## Results for nitrogen vacancies: density of states near the Fermi level and defect formation energy

Every value in the table below is a calculated one: VASP was used with PBEsol to obtain the density of states near the Fermi level and defect formation energy of 11 nitrogen vacancies.

```
crystal    crystal structure                                               defect  DOS within 0.4 eV of the Fermi level (states/eV per atom)  defect formation energy (eV)
WN                  wurtzite                          N vacancy, cell of 35 atoms                                                      0.649                          1.23
TiMo7N8                 P3m1            N vacancy (site 2 of 4), cell of 31 atoms                                                      0.436                          2.22
Ti7NbN8                 C2/m            N vacancy (site 4 of 4), cell of 31 atoms                                                      0.420                          2.46
Ta6CN2                  P312            N vacancy (site 2 of 2), cell of 26 atoms                                                      0.383                          3.92
Nb2CN                   R-3m                          N vacancy, cell of 27 atoms                                                      0.341                          1.52
Ta5NbC3N3               Imm2           N vacancy (next to 5 Ta), cell of 35 atoms                                                      0.332                          2.85
HfTaCN                   R3m                          N vacancy, cell of 27 atoms                                                      0.318                          2.59
HfTi3C2N2               Pmm2            N vacancy (site 1 of 2), cell of 31 atoms                                                      0.290                          3.28
ZrHfN2                 P-6m2                          N vacancy, cell of 35 atoms                                                      0.278                          3.68
Zr3CN2                I4/mmm                          N vacancy, cell of 29 atoms                                                      0.263                          3.47
Sc3ZrN4                Pm-3m  N vacancy (next to 4 Sc and 2 Zr), cell of 31 atoms                                                      0.161                          4.13
```

A higher density of states near the Fermi level and a lower defect formation energy tend to go together in these crystals, even if not every crystal fits the pattern. One exception is worth pointing out: the N vacancy in Ta6CN2 has a higher density of states near the Fermi level than the N vacancy in HfTaCN (0.383 states/eV per atom against 0.318 states/eV per atom), but its defect formation energy is higher, 3.92 eV compared with 2.59 eV.

The N vacancy in Ti7NbN8 and the N vacancy in Nb2CN likewise do not follow this pattern. With 0.420 states/eV per atom, the N vacancy in Ti7NbN8 has a higher density of states near the Fermi level than the N vacancy in Nb2CN, which has 0.341 states/eV per atom, but the defect formation energy of the N vacancy in Ti7NbN8 (2.46 eV) is higher than that of the N vacancy in Nb2CN (1.52 eV). Of all the crystals in the table, the N vacancy in WN has the highest density of states near the Fermi level, at 0.649 states/eV per atom, and the N vacancy in Sc3ZrN4 the lowest density of states near the Fermi level, at 0.161 states/eV per atom.